The density of states near the Fermi level and Fermi velocity listed here for 8 crystals that contain selenium are calculated values. We obtained them with MS2 in GPAW. The atomic positions and cell shapes were taken from a prior relaxation with PBE. The column with the mean atomic mass was not calculated. It is simply worked out from the chemical formula.

| crystal | DOS within 0.2 eV of the Fermi level (states/eV per atom) | mean Fermi velocity (×10⁵ m/s) | mean atomic mass (u) |
|---|---|---|---|
| Hg2SeS (R-3m) | 0.440 | 4.8 | 128.05 |
| LaSe (rock salt) | 0.593 | 7.0 | 108.94 |
| PdSe (NiAs type) | 0.475 | 4.5 | 92.70 |
| CdSnSeS (P4/mmm) | 0.172 | 7.1 | 85.54 |
| NiCuSe2 (P3m1) | 0.909 | 3.9 | 70.05 |
| FeSe (NiAs type) | 0.993 | 3.0 | 67.41 |
| CaCuSe2 (P4/mmm) | 0.261 | 7.7 | 65.39 |
| ScSe (rock salt) | 0.589 | 6.8 | 61.96 |

Of the crystals listed, FeSe has the highest density of states near the Fermi level (0.993 states/eV per atom) and CdSnSeS the lowest (0.172 states/eV per atom). As a rule, the Fermi velocity is lower where the density of states near the Fermi level is higher. This is a tendency, not a strict law. LaSe and Hg2SeS are an example where the tendency fails: the density of states near the Fermi level of LaSe is higher (0.593 states/eV per atom against 0.440 states/eV per atom), and still its Fermi velocity, 7.0 ×10⁵ m/s, is higher than the 4.8 ×10⁵ m/s found for Hg2SeS.